# A table of minimum optical phonon frequency, elastic constant C44, lattice parameter c and transverse speed of sound for crystals of space group P-42m

Here are 9 crystals of space group P-42m, each with its minimum optical phonon frequency, elastic constant C44, lattice parameter c and transverse speed of sound as calculated with PBEsol in Quantum ESPRESSO 7.5.

```
crystal     min. optical phonon at Γ (cm⁻¹)  C44 (GPa)   c (Å)  transverse speed of sound (km/s)
AlGaIn2Sb4                             36.8       30.7  6.3405                               2.1
In4SbAs2P                              45.7       32.5  6.1308                               2.1
Al4SbAs2P                              80.2       48.6  5.7414                               3.2
Ga4SbAs2P                              65.7       51.4  5.7139                               2.8
ScAl2InN4                             167.6       90.9  4.7427                               3.9
YAl2GaN4                              168.8       74.0  4.6814                               3.6
ScAl2GaN4                             206.4      109.2  4.5634                               4.4
ScAlGa2N4                             181.6      105.2  4.5158                               4.0
AlGa2BN4                              199.1      186.9  4.2401                               5.3
```

The range of elastic constant C44 runs from 30.7 GPa for AlGaIn2Sb4 up to 186.9 GPa for AlGa2BN4. Crystals with a higher transverse speed of sound tend to have a higher elastic constant C44 as well. The tendency does not hold for Al4SbAs2P and Ga4SbAs2P. With 3.2 km/s, Al4SbAs2P has a higher transverse speed of sound than Ga4SbAs2P (2.8 km/s), while its elastic constant C44, 48.6 GPa, is lower than that of Ga4SbAs2P (51.4 GPa). Going down the group, the elastic constant C44 does not change in one direction: Al4SbAs2P 48.6 GPa, Ga4SbAs2P 51.4 GPa, In4SbAs2P 32.5 GPa.